# Mean nearest-neighbour distance and net spin moment per atom: values for crystals of space group Cm that contain oxygen

Calculations with PBEsol in the unnamed code supplied the mean nearest-neighbour distance and net spin moment per atom shown below for 9 crystals of space group Cm that contain oxygen. The column of mean atomic mass is fixed by the formula of each crystal and is not a computed result.

| crystal | mean nearest-neighbour distance (Å) | net moment per atom (μB) | mean atomic mass (u) |
|---|---|---|---|
| MgCoSn2O4 | 2.0500 | 0.00 | 48.1 |
| MgCd2CoO4 | 2.0180 | 0.00 | 46.5 |
| Mg5CuO6 | 2.0141 | 0.08 | 23.4 |
| TiVW2O8 | 1.8743 | 0.08 | 49.5 |
| TiV2MoO8 | 1.8450 | 0.28 | 31.1 |
| Ti3VO8 | 1.8361 | 0.08 | 26.9 |
| NbVMn2O7 | 1.8322 | 0.91 | 33.2 |
| ZnCuSi2O6 | 1.7319 | 0.10 | 28.1 |
| CuSiO3 | 1.7284 | 0.14 | 27.9 |

Crystals that contain vanadium, 4 in number, show a mean net spin moment per atom of 0.34 μB, compared with 0.06 μB for the rest. A larger net spin moment per atom generally goes with a smaller mean nearest-neighbour distance in this table, with some exceptions. The tendency does not hold for TiV2MoO8 and ZnCuSi2O6. With a net spin moment per atom of 0.28 μB, TiV2MoO8 exceeds ZnCuSi2O6 (0.10 μB), while its mean nearest-neighbour distance of 1.8450 Å is larger than the 1.7319 Å of ZnCuSi2O6.